Here are the distance to the site's neighbours, substitution energy and change in volume per atom I calculated for 7 magnesium-doped crystals, using PET-OMAD-S as implemented in UPET.

```
crystal  crystal structure                      defect  mean distance to neighbours (Å)  substitution energy (eV)  change in volume (%)
Ag                     hcp  Mg-doped, cell of 36 atoms                           2.8674                     −0.66                  0.19
LuInAu2            Heusler  Mg-doped, cell of 32 atoms                           2.8670                     −0.44                 −0.35
Li3Au                Fm-3m  Mg-doped, cell of 32 atoms                           2.7712                     −0.11                  0.57
InRh             CsCl type  Mg-doped, cell of 32 atoms                           2.7708                     −0.64                 −0.57
ZnCu             CsCl type  Mg-doped, cell of 32 atoms                           2.5886                      0.12                  1.10
Be3P2                 Ia-3  Mg-doped, cell of 40 atoms                           2.4449                     −0.07                  2.27
LiH              rock salt  Mg-doped, cell of 54 atoms                           1.9610                      0.57                  1.72
```

- Of all the crystals in the table, Mg-doped Ag has the largest distance to the site's neighbours, at 2.8674 Å, while Mg-doped LiH has the smallest, at 1.9610 Å.
- The distance to the site's neighbours and the substitution energy broadly run against each other here, so that a larger distance to the site's neighbours usually comes with a lower substitution energy.
- An example that does not follow the pattern is Mg-doped LuInAu2, whose distance to the site's neighbours of 2.8670 Å exceeds the 2.7708 Å of Mg-doped InRh, while the substitution energy of Mg-doped LuInAu2 (−0.44 eV) is higher than that of Mg-doped InRh (−0.64 eV).
- Although the distance to the site's neighbours of Mg-doped Li3Au (2.7712 Å) is close to that of Mg-doped InRh (2.7708 Å), the two crystals are quite far apart in substitution energy, with −0.11 eV against −0.64 eV.

These are neutral defects, and their energies assume the atoms are exchanged with the pure elements.